# Calculated outward shift of the neighbours, density of states near the Fermi level and maximum shift of a host atom of point defects in crystals that contain aluminium

Listed below are the outward shift of the neighbours, density of states near the Fermi level and maximum shift of a host atom of 9 point defects in crystals that contain aluminium. The numbers come from calculations with LDA as the method and CP2K 2026.2 as the code.

| crystal | crystal structure | defect | mean outward shift of neighbours (Å) | DOS within 0.4 eV of the Fermi level (states/eV per atom) | max. shift of a host atom (Å) |
|---|---|---|---|---|---|
| Al3Ga2 | Immm | Al-on-Ga antisite, cell of 35 atoms | −0.014 | 0.386 | 0.04 |
| Al | P6_3/mmc | Al vacancy (site 2 of 2), cell of 35 atoms | −0.030 | 0.405 | 0.05 |
| AlAg | R-3m | Ag-on-Al antisite, cell of 32 atoms | 0.024 | 0.314 | 0.08 |
| Al3Co | P4/mmm | Al vacancy (13-fold site), cell of 31 atoms | −0.028 | 0.477 | 0.08 |
| TiAl4Cu | I-4m2 | Cu vacancy, cell of 23 atoms | −0.012 | 0.412 | 0.08 |
| AlSb | Cmcm | Sb-on-Al antisite, cell of 32 atoms | 0.121 | 0.388 | 0.19 |
| CaAl2 | cubic Laves | Ca vacancy, cell of 23 atoms | −0.020 | 0.532 | 0.20 |
| Al3Ga3PN5 | P3m1 | Ga vacancy (site 1 of 3), cell of 35 atoms | 0.321 | 0.218 | 0.39 |
| Al2InPN2 | P3m1 | P-on-N antisite (next to 1 Al), cell of 24 atoms | 0.556 | 0.066 | 0.56 |

- No crystal here exceeds the P-on-N antisite in Al2InPN2 in outward shift of the neighbours, which reaches 0.556 Å, and none falls below the Al vacancy in Al, which comes to −0.030 Å.
- As a rule, where the density of states near the Fermi level is higher, the outward shift of the neighbours is smaller.
- Compare the Ca vacancy in CaAl2 with the Al vacancy in Al: although the Ca vacancy in CaAl2 has the higher density of states near the Fermi level, 0.532 states/eV per atom as opposed to 0.405 states/eV per atom, its outward shift of the neighbours (−0.020 Å) is larger than that of the Al vacancy in Al (−0.030 Å).